Here are the maximum gap near the Fermi level, defect formation energy, outward shift of the neighbours and maximum shift of a host atom I calculated for 16 point defects in crystals that contain silicon, using PBE as implemented in the unnamed code.

```
crystal,crystal structure,defect,max. gap near the Fermi level (eV),defect formation energy (eV),mean outward shift of neighbours (Å),max. shift of a host atom (Å)
SiC,zinc blende,"C vacancy, cell of 53 atoms",1.411,3.9,0.02,0.0
SiGe,Cm,"Ge-on-Si antisite (site 6 of 6), cell of 48 atoms",0.517,0.1,0.05,0.0
SiGe3,Cm,"Si-on-Ge antisite (site 8 of 9), cell of 36 atoms",0.328,0.0,-0.05,0.0
Si3GeO8,Cmmm,"Ge-on-Si antisite (site 1 of 2), cell of 48 atoms",3.486,3.2,0.07,0.1
Si5GeC4,I-4,"Ge-on-Si antisite (4-fold site), cell of 40 atoms",0.916,1.1,0.08,0.1
ZrHfSi2O8,I-4m2,"Si vacancy (site 2 of 2), cell of 35 atoms",3.735,14.8,0.08,0.1
Ge2SiN4,Cc,"Ge vacancy (site 1 of 2), cell of 27 atoms",1.628,7.8,-0.01,0.1
MgZnSi2N4,P2_1,"N vacancy (site 1 of 4), cell of 31 atoms",1.749,5.1,0.02,0.1
Li4SiO4,P-1,"O vacancy (site 3 of 4), cell of 53 atoms",3.132,6.0,-0.15,0.2
Si7Ge4Sn,Cm,"Sn-on-Si antisite (site 7 of 7), cell of 24 atoms",0.237,0.4,0.15,0.2
Si2GeO6,C2,"Ge-on-Si antisite, cell of 36 atoms",4.305,3.6,0.12,0.2
Si4SnC5,I-4m2,"C vacancy (site 3 of 3), cell of 49 atoms",0.626,1.5,-0.07,0.2
Mg2SiGeO6,R3,"Mg-on-Si antisite, cell of 40 atoms",4.351,5.5,0.21,0.3
Mg2SiO4,spinel,"Si vacancy, cell of 55 atoms",4.442,15.7,0.34,0.3
Si2GeN4,Imma,"Si vacancy (4-fold site), cell of 27 atoms",1.563,9.0,0.31,0.4
SiO2,C222_1,"Si vacancy, cell of 35 atoms",3.860,7.4,-0.16,0.9
```

The maximum gap near the Fermi level and the defect formation energy broadly go together here, so that a larger maximum gap near the Fermi level usually comes with a higher defect formation energy. Not every pair fits, though. The Ge-on-Si antisite in Si2GeO6 has a maximum gap near the Fermi level of 4.305 eV and the Si vacancy in Si2GeN4 one of 1.563 eV, so the Ge-on-Si antisite in Si2GeO6 is the one with the larger maximum gap near the Fermi level, and still its defect formation energy of 3.6 eV is lower than the 9.0 eV of the Si vacancy in Si2GeN4. The largest maximum gap near the Fermi level belongs to the Si vacancy in Mg2SiO4 and the smallest maximum gap near the Fermi level belongs to the Sn-on-Si antisite in Si7Ge4Sn, with values of 4.442 eV and 0.237 eV.